### Calculated densities of states near the Fermi level of crystals of space group P3m1

Please find below the densities of states near the Fermi level of 11 crystals of space group P3m1, which I calculated with LDA in Quantum ESPRESSO 7.5. The calculations used crystal structures that had previously been relaxed with PBE+D3(BJ). The mean atomic mass follows from the formula alone and was not calculated.

| crystal | DOS within 0.2 eV of the Fermi level (states/eV per atom) | mean atomic mass (u) |
|---|---|---|
| TiSeS | 0.270 | 53.0 |
| NbMoSe2S2 | 0.475 | 68.5 |
| ZrTiBr2 | 0.607 | 74.7 |
| Nb2Se3S | 0.920 | 75.8 |
| NbSbCl | 0.544 | 83.4 |
| NbReSe2S2 | 0.772 | 83.5 |
| Sn2TeSeS2 | 0.250 | 84.7 |
| HfTa2SeS5 | 0.440 | 86.6 |
| HfReSeS3 | 0.468 | 90.0 |
| Sn2Te3Se | 0.547 | 116.5 |
| ReWTe3Se | 0.566 | 138.6 |

There is no evident connection between the density of states near the Fermi level and the mean atomic mass among these crystals. At 0.920 states/eV per atom, the density of states near the Fermi level of Nb2Se3S is the highest in the table. That of Sn2TeSeS2, at 0.250 states/eV per atom, is the lowest.

The calculations do not establish that all of these crystals can be made. Some of them have so far been described only on paper.